**Poisson's ratio, bulk modulus, longitudinal speed of sound and elastic constant C44 computed for a set of crystals of space group P4/mmm**

The table lists Poisson's ratio, bulk modulus, longitudinal speed of sound and elastic constant C44 for 14 crystals of space group P4/mmm, calculated with PBEsol in GPAW 26.7.0.

| crystal | Poisson's ratio | bulk modulus (GPa) | longitudinal speed of sound (km/s) | C44 (GPa) |
|---|---|---|---|---|
| Cs2NaLaCl6 | 0.2870 | 19.58 | 3.167 | 7 |
| SnPb3Te3Se | 0.2547 | 48.02 | 3.280 | 15 |
| LuGaIn2 | 0.2982 | 69.34 | 3.485 | 36 |
| CoNiSn2 | 0.4250 | 138.76 | 4.155 | 20 |
| KNaCl2 | 0.2708 | 21.93 | 4.257 | 8 |
| AgRh3 | 0.2944 | 221.47 | 5.489 | 117 |
| Cu2RuMo | 0.3516 | 230.92 | 5.660 | 133 |
| TiRu2W | 0.3216 | 279.91 | 5.855 | 121 |
| NbRhIr2 | 0.2416 | 323.56 | 5.973 | 245 |
| Mg4SiGe | 0.1873 | 54.87 | 6.616 | 43 |
| CaCuO2 | 0.2794 | 134.76 | 6.843 | 38 |
| ZrHfCN | 0.2034 | 264.43 | 7.177 | 173 |
| TaNbV2C4 | 0.2250 | 320.06 | 8.329 | 175 |
| Sc5InN6 | 0.2102 | 207.87 | 8.888 | 152 |

Crystals with a higher elastic constant C44 tend to have a higher longitudinal speed of sound as well, though not in every case. A departure from this pattern is seen for Cu2RuMo and CaCuO2. Their elastic constants C44 are 133 GPa and 38 GPa, so Cu2RuMo has the higher elastic constant C44, but the longitudinal speeds of sound are 5.660 km/s and 6.843 km/s, so the longitudinal speed of sound of Cu2RuMo is lower. Of all the entries, Sc5InN6 reaches the highest longitudinal speed of sound and Cs2NaLaCl6 the lowest, with 8.888 km/s and 3.167 km/s respectively.